The density of states near the Fermi level, volume per atom and bulk modulus shown here for 9 crystals that contain cadmium were obtained by calculation, with r2SCAN as the method and the unnamed code as the program.

| crystal | DOS within 0.2 eV of the Fermi level (states/eV per atom) | volume per atom (Å³) | bulk modulus (GPa) |
|---|---|---|---|
| ZnCdCu2O4 (P4/mmm) | 0.5 | 10.46 | 178.0 |
| Mn3CdGe2 (P6/mmm) | 0.4 | 17.45 | 72.4 |
| GaCd3C (Pm-3m) | 0.4 | 19.63 | 67.0 |
| LiCd3 (Cu3Au type) | 0.3 | 20.00 | 45.6 |
| YCd3 (Fm-3m) | 0.3 | 22.66 | 65.1 |
| Cd3Pd (Cu3Au type) | 0.3 | 18.54 | 94.9 |
| Li2CdPt (F-43m) | 0.3 | 15.80 | 73.1 |
| CdAg (CsCl type) | 0.2 | 18.69 | 88.0 |
| Cd2Ge (antifluorite) | 0.2 | 23.20 | 55.8 |

On the whole, crystals with a larger volume per atom have a lower bulk modulus, though there are exceptions. Cd3Pd does not fit this tendency: its volume per atom is larger than that of Li2CdPt (18.54 Å³ against 15.80 Å³), yet its bulk modulus is higher (94.9 GPa against 73.1 GPa). The highest bulk modulus in the table belongs to ZnCdCu2O4, at 178.0 GPa, and the lowest to LiCd3, at 45.6 GPa.